Maximum atomic spin moments across crystals that contain antimony

Listed are 12 crystals that contain antimony with their maximum atomic spin moments, as calculated with PBE in GPAW 26.7.0. Before the calculations, each structure was relaxed with PBEsol. The mean atomic mass is not a calculated result but follows from the formula.

| crystal | max. spin moment of an atom (μB) | mean atomic mass (u) |
|---|---|---|
| LaFeSb2O6 (R3) | 3.9 | 53 |
| CaMn2Sb2 (P-3m1) | 3.6 | 79 |
| Mn2Au2SbAs (P4mm) | 3.5 | 117 |
| Mn2CuAgSb2 (P-4m2) | 3.4 | 87 |
| Mn2Sb (P4/nmm) | 2.9 | 77 |
| Fe4SbAs (P4mm) | 2.5 | 70 |
| CrSb2 (Pnnm) | 1.9 | 99 |
| CaFe2Sb2 (I4/mmm) | 1.8 | 79 |
| FeSb (Cmcm) | 1.4 | 89 |
| CaCeSbO (P4/nmm) | 0.7 | 79 |
| BaTi2Sb2S (P4/mmm) | 0.5 | 85 |
| Sr2CuSbO6 (Fm-3m) | 0.0 | 46 |

In this set, the maximum atomic spin moment does not follow the mean atomic mass in any clear way. The maximum atomic spin moment ranges from 0.0 μB for Sr2CuSbO6 to 3.9 μB for LaFeSb2O6.